For this report, 11 crystals that contain calcium were studied. Their entropy at 298 K, minimum optical phonon frequency, shear modulus and longitudinal speed of sound, as calculated with PBEsol in Quantum ESPRESSO, are shown in the table.

```
crystal   structure  entropy at 298 K (J/(K·mol of atoms))  min. optical phonon at Γ (cm⁻¹)  shear modulus (GPa)  longitudinal speed of sound (km/s)
CaSi2     CdI2 type                                   26.9                              186                33.70                                6.50
CaSi           Cmcm                                   28.1                              151                41.12                                6.74
CaI2           Pnnm                                   50.6                               33                 8.57                                2.72
Sr3CaSe4      Pm-3m                                   39.5                               66                30.30                                4.42
CaCl2      fluorite                                   35.4                              159                15.00                                5.02
CaF2           Pnma                                   24.3                               85                32.28                                5.84
CaCl2          Pbcn                                   36.7                               45                10.62                                4.43
CaGe           Cmcm                                   35.1                               91                36.69                                5.05
CaMoO4       I4_1/a                                   20.5                              104                36.55                                5.47
Ca2RuH6       Fm-3m                                   12.0                              188                43.96                                5.91
Ca2Si          Pnma                                   32.4                               95                22.92                                5.52
```

- On the whole, the shear modulus tends to be lower where the entropy at 298 K is higher.
- CaGe departs from this tendency: its entropy at 298 K is higher than that of CaF2 (35.1 J/(K·mol of atoms) against 24.3 J/(K·mol of atoms)), yet its shear modulus is higher (36.69 GPa against 32.28 GPa).
- Likewise, CaSi does not follow the pattern when it is compared with CaMoO4. With 28.1 J/(K·mol of atoms) for CaSi and 20.5 J/(K·mol of atoms) for CaMoO4, CaSi has the higher entropy at 298 K, but its shear modulus is higher (41.12 GPa against 36.55 GPa).
- The shear modulus ranges from 8.57 GPa for CaI2 up to 43.96 GPa for Ca2RuH6.